# Computed maximum gap near the Fermi level and maximum atomic spin moment for point defects in crystals that contain lithium

The maximum gap near the Fermi level and maximum atomic spin moment shown here for 8 point defects in crystals that contain lithium were not measured but calculated, with PBE as implemented in Quantum ESPRESSO.

```
crystal    crystal structure                                             defect  max. gap near the Fermi level (eV)  max. spin moment of an atom (μB)
Li2TaNbO6                 R3  Ta-on-Li antisite (site 1 of 2), cell of 40 atoms                                2.87                               0.2
Li2ReCl6                   –                Re vacancy, sheet, cell of 35 atoms                                0.43                               1.3
Sr2LiCoN2           P4_2/mnm                         Na-doped, cell of 24 atoms                                0.39                               1.5
LiH2N                    I-4        Li vacancy (14-fold site), cell of 31 atoms                                2.86                               0.1
Li4SeS                  R-3m                                           14.3% As                                2.33                               0.3
Li2VAlO4                P2/m                         Hg-doped, cell of 32 atoms                                0.75                               1.3
LiHF2                   R-3m                         Cd-doped, cell of 64 atoms                                4.82                               0.2
Li8HfO6                  R-3                                            8.33% N                                3.73                               0.6
```

The largest maximum gap near the Fermi level in the table was found for Cd-doped LiHF2 (4.82 eV), the smallest for Na-doped Sr2LiCoN2 (0.39 eV). Crystals with a larger maximum gap near the Fermi level generally had a smaller maximum atomic spin moment. A comparison of Li8HfO6 with 8.33% N and the Li vacancy in LiH2N gave a contrary result: Li8HfO6 with 8.33% N had a larger maximum gap near the Fermi level (3.73 eV, against 2.86 eV for the Li vacancy in LiH2N), but its maximum atomic spin moment was larger (0.6 μB, against 0.1 μB).